**Computed band gap and formation energy of crystals of space group C2/m that contain oxygen**

Listed here are 6 crystals of space group C2/m that contain oxygen together with their band gap and formation energy. The calculations used PBEsol as implemented in Quantum ESPRESSO 7.5. The mean atomic mass follows directly from each formula and is not a result of the calculations.

```
crystal,band gap (eV),mean atomic mass (u),formation energy (eV/atom)
LiLa4GaO8,2.7,54,-3.06
AlRuBi2O6,0.0,64,-1.45
Ti3SiO8,1.5,25,-3.01
Fe2P2O7,0.3,26,-1.81
TaSbO,0.0,106,-0.93
Ca4RhIrO8,0.0,42,-2.11
```

LiLa4GaO8 and Ti3SiO8 have nearly the same formation energy, −3.06 eV/atom and −3.01 eV/atom, but clearly different band gaps, 2.7 eV and 1.5 eV. Crystals with a higher formation energy mostly have a smaller band gap. Fe2P2O7 and Ca4RhIrO8 go against this: Fe2P2O7 has the higher formation energy of the two (−1.81 eV/atom against −2.11 eV/atom), yet its band gap is larger, 0.3 eV against 0.0 eV.